## Sheets that contain bismuth: ionisation energy and band gap

The table below lists the ionisation energy and band gap of 8 sheets that contain bismuth, all calculated with r2SCAN+rVV10 in the unnamed code.

| crystal | form | ionisation energy (eV) | band gap (eV) |
|---|---|---|---|
| Bi2Te3 | 2 layers | 5.3 | 0.88 |
| AgBiP2Se6 | 2 layers | 5.7 | 1.78 |
| GeBi2Te4 | 2 layers | 5.1 | 0.94 |
| GeSnBi4Te8 | 2 layers | 5.1 | 0.81 |
| BiSb5Te6Se3 | single layer | 5.2 | 0.86 |
| LiBiBr2Cl2 | 2 layers | 7.0 | 3.21 |
| Bi4Sb2Te8S | single layer | 5.4 | 0.94 |
| PbBi2Te4 | single layer | 5.6 | 1.31 |

Of the crystals in the table, LiBiBr2Cl2 has the largest band gap (3.21 eV) and GeSnBi4Te8 has the smallest band gap (0.81 eV). Crystals whose ionisation energy is higher mostly turn out to have a larger band gap as well. Bi2Te3 goes against this. Its ionisation energy is higher than that of GeBi2Te4 (5.3 eV against 5.1 eV), yet its band gap is smaller (0.88 eV against 0.94 eV).